# Values of formation energy and volume per atom for a set of crystals of two elements

Here are 10 crystals of two elements with their formation energy and volume per atom, calculated with MACE-MPA-0 using MACE. Keep in mind that the mean atomic mass comes from the formula, not from the calculations.

```
crystal	mean atomic mass (u)	formation energy (eV/atom)	volume per atom (Å³)
BaTl2 (P6_3/mmc)	182.03	-0.3802	35.4
LuY (R-3m)	131.94	0.0446	30.8
NbRu (CsCl type)	96.99	-0.1591	16.1
Bi2O3 (P-3m1)	93.19	-1.3361	15.8
MgO (Pm-3n)	20.15	-2.7025	14.9
NiAu (WC type)	127.83	0.2082	14.8
VRu (CsCl type)	76.01	-0.2286	13.6
NiRu (P3m1)	79.88	0.1269	12.6
Ni2Cu5 (C2/m)	62.16	0.0100	11.7
FeSi (NiAs type)	41.97	-0.3718	11.0
```

- In terms of volume per atom, the range runs from 11.0 Å³ for FeSi up to 35.4 Å³ for BaTl2.
- Crystals with a higher mean atomic mass mostly have a larger volume per atom as well, though not in every case.
- NiRu and MgO go the other way. The mean atomic mass is 79.88 u for NiRu and 20.15 u for MgO, so higher for NiRu, but the volume per atom of NiRu is smaller, 12.6 Å³ against 14.9 Å³.
- NiAu and Bi2O3 are another exception: NiAu has the higher mean atomic mass (127.83 u against 93.19 u), yet its volume per atom is smaller than that of Bi2O3 (14.8 Å³ against 15.8 Å³).